The 8 crystals of three elements below are listed with their band gaps, computed by LDA in FLEUR. All calculations use structures previously relaxed with rev-vdW-DF2. Mean atomic mass: computed from the formula, independent of the calculations.

```
crystal	structure	mean atomic mass (u)	band gap (eV)
B2SbN	P-3m1	39	0.0
Zn4Se3S	Pmm2	66	0.0
GeSnSe2	Pmn2_1	87	0.4
WSeO	P-6m2	93	0.0
Al2Ge2Te5	P-3m1	93	0.0
Sc2Pb2Se5	P-3m1	100	0.2
W3MoSe8	P-6m2	107	0.9
Zn2PbTe3	P3m1	120	0.7
```

Crystals with a larger band gap tend to have a higher mean atomic mass. Counter to this, GeSnSe2 combines a larger band gap than WSeO (0.4 eV against 0.0 eV) with a lower mean atomic mass (87 u against 93 u).